**Computed densities of states near the Fermi level for crystals of space group R-3m**

For 16 crystals of space group R-3m, we calculated the densities of states near the Fermi level with PBE, using FLEUR MaX-R8.1. The results are collected in the table below. The geometries were taken from a preceding relaxation with r2SCAN. The mean atomic mass needs no calculation, since it follows from the chemical formula alone.

```
crystal     mean atomic mass (u)  DOS within 0.2 eV of the Fermi level (states/eV per atom)
Ta3Sb2                     157.3                                                       0.59
CuPt                       129.3                                                       0.43
AlIr                       109.6                                                       0.53
HgAsSe2                    108.4                                                       0.47
HfTaSi2                    103.9                                                       0.55
Zr2AlRh4Bi                 103.8                                                       0.41
Hf4CN3                      96.0                                                       0.27
NbMo3                       95.2                                                       0.50
Zr2AlRh4Sb                  92.9                                                       0.41
Rh3Ge2Se2                   87.4                                                       0.39
HfNbSi2                     81.9                                                       0.57
V3Sb2                       79.3                                                       0.86
Mo2As2O                     71.5                                                       0.72
HfVSi2                      71.4                                                       0.84
Zn2AsBr                     71.4                                                       0.19
SrGaCu2                     71.1                                                       0.47
```

The mean atomic mass does not follow the density of states near the Fermi level in any evident way here. The values of the density of states near the Fermi level span a range between Zn2AsBr, at 0.19 states/eV per atom, and V3Sb2, at 0.86 states/eV per atom. Averaged over the 3 crystals that contain silicon, the density of states near the Fermi level is 0.65 states/eV per atom. For the remaining crystals, the average is 0.48 states/eV per atom. For HfVSi2 0.84 states/eV per atom, HfNbSi2 0.57 states/eV per atom, HfTaSi2 0.55 states/eV per atom, which varies one element down a group of the periodic table, each step lowers the density of states near the Fermi level.